Using SevenNet-l3i5 within SevenNet 0.13.0, we calculated the maximum zone-centre phonon frequency without LO shift, elastic constant C12, elastic constant C44 and formation energy of 15 crystals of space group P-6m2. The results are collected in the table.

| crystal | max. phonon at Γ, no LO shift (cm⁻¹) | C12 (GPa) | C44 (GPa) | formation energy (eV/atom) |
|---|---|---|---|---|
| Sr2Cd5Cu5 | 208 | 37.71 | 18.6 | -0.10 |
| Na4CaCS | 310 | 41.75 | 7.2 | -0.03 |
| Sc6BiSb | 206 | 61.67 | 23.1 | -0.44 |
| Li2Zn2AgAu | 398 | 73.14 | 5.2 | -0.31 |
| InAgAu2 | 162 | 75.39 | 22.3 | -0.04 |
| MgAg4Ge | 241 | 76.02 | 0.0 | -0.01 |
| ZrCo6Si3Ge3 | 425 | 122.30 | 63.1 | -0.46 |
| Ni2Pd | 303 | 164.09 | 56.0 | 0.07 |
| Sc2Co2N3Cl3 | 722 | 169.91 | 7.3 | -0.74 |
| Hf2Ta3NbN6 | 711 | 192.05 | 132.2 | -1.34 |
| TiTaCo6 | 274 | 193.73 | 53.4 | -0.27 |
| PdPt5 | 170 | 196.47 | 47.5 | 0.01 |
| TiPbN2 | 429 | 226.94 | 32.1 | -0.02 |
| Ta2Nb3N5 | 717 | 248.81 | 179.7 | -1.14 |
| TaW2N3 | 633 | 282.44 | 114.7 | -0.44 |

Crystals with a higher elastic constant C12 tend to have a higher elastic constant C44. One departure from the trend concerns MgAg4Ge and Sr2Cd5Cu5: the elastic constant C12 of MgAg4Ge is higher (76.02 GPa versus 37.71 GPa), yet its elastic constant C44 (0.0 GPa) is lower than that of Sr2Cd5Cu5 (18.6 GPa). Likewise, TiPbN2 does not follow the trend when compared with ZrCo6Si3Ge3: its elastic constant C12 is higher (226.94 GPa against 122.30 GPa), whereas its elastic constant C44, at 32.1 GPa, is lower than the 63.1 GPa of ZrCo6Si3Ge3.